Calculated density of states near the Fermi level, net spin moment per atom and degree of spin polarisation near the Fermi level of crystals of space group P4mm

Listed here are 10 crystals of space group P4mm together with their density of states near the Fermi level, net spin moment per atom and degree of spin polarisation near the Fermi level, which were computed with r2SCAN using VASP. The geometries were taken from an earlier relaxation with PBEsol.

| crystal | DOS within 0.2 eV of the Fermi level (states/eV per atom) | net moment per atom (μB) | degree of spin polarisation (%) |
|---|---|---|---|
| FeCo2Ni3 | 0.8 | 1.424 | 70.3 |
| Ti3Ta2Co4Cu | 0.6 | 0.472 | 35.8 |
| Ba2VPN4 | 0.2 | 0.127 | 34.4 |
| Mn3CoNiPt | 0.2 | 2.323 | 39.6 |
| Fe2Cu2AsP | 0.7 | 0.105 | 12.1 |
| CoNiPtRu3 | 1.1 | 0.473 | 4.0 |
| Cr2Cu2AsP | 0.3 | 0.018 | 3.4 |
| FeCo3Ni3Pt | 0.8 | 1.384 | 66.5 |
| Mn3In2Ru3C2 | 0.5 | 0.854 | 25.4 |
| Al2CoAg | 0.3 | 0.251 | 13.2 |

Of all the crystals in the table, Mn3CoNiPt shows the largest net spin moment per atom (2.323 μB) and Cr2Cu2AsP the smallest (0.018 μB). The net spin moment per atom and the degree of spin polarisation near the Fermi level tend to rise together: where the net spin moment per atom is larger, the degree of spin polarisation near the Fermi level is mostly higher too.

The tendency does not hold for every pair. CoNiPtRu3 has the larger net spin moment per atom (0.473 μB against 0.127 μB for Ba2VPN4), yet its degree of spin polarisation near the Fermi level of 4.0 % is lower than that of Ba2VPN4, at 34.4 %. Ti3Ta2Co4Cu and CoNiPtRu3 nearly match in net spin moment per atom, at 0.472 μB and 0.473 μB, but not in degree of spin polarisation near the Fermi level, where they give 35.8 % and 4.0 %. For the 4 crystals that contain nickel, the mean net spin moment per atom comes to 1.401 μB, and for the others to 0.304 μB.